The table lists the maximum gap near the Fermi level and maximum atomic spin moment of 10 point defects in crystals that contain silicon, all calculated with WC in Quantum ESPRESSO 7.5. Before these calculations, the crystal structures had been relaxed with r2SCAN.

```
crystal,crystal structure,defect,max. gap near the Fermi level (eV),max. spin moment of an atom (μB)
SiGe3Sn2N8,R3m,"Ge vacancy, cell of 27 atoms",0.219,0.499
Zn2SiO4,I-42d,"In-doped, cell of 28 atoms",2.109,0.123
Si3GeO8,C2,"Ga-doped, cell of 24 atoms",4.516,0.134
AlAgSiO4,I-4,"Ga-doped, cell of 35 atoms",2.078,0.104
Si3N4,Fd-3m,3.12% C,2.454,0.268
KAlSiO4,P6_3,"Sb-doped, cell of 42 atoms",2.334,0.156
Zr3SiO8,P-43m,"Zr vacancy, cell of 47 atoms",3.212,0.530
SiC,wurtzite,"V-doped, cell of 36 atoms",1.218,0.717
Si2GeN4,P2_1/m,"C-doped, cell of 28 atoms",2.380,0.372
HfSi2Ge2SnN8,P1,"Ge vacancy (site 1 of 2), cell of 27 atoms",0.916,0.389
```

V-doped SiC has the largest maximum atomic spin moment in the table, 0.717 μB, and Ga-doped AlAgSiO4 the smallest, 0.104 μB. The maximum gap near the Fermi level varies from crystal to crystal without any evident link to the maximum atomic spin moment.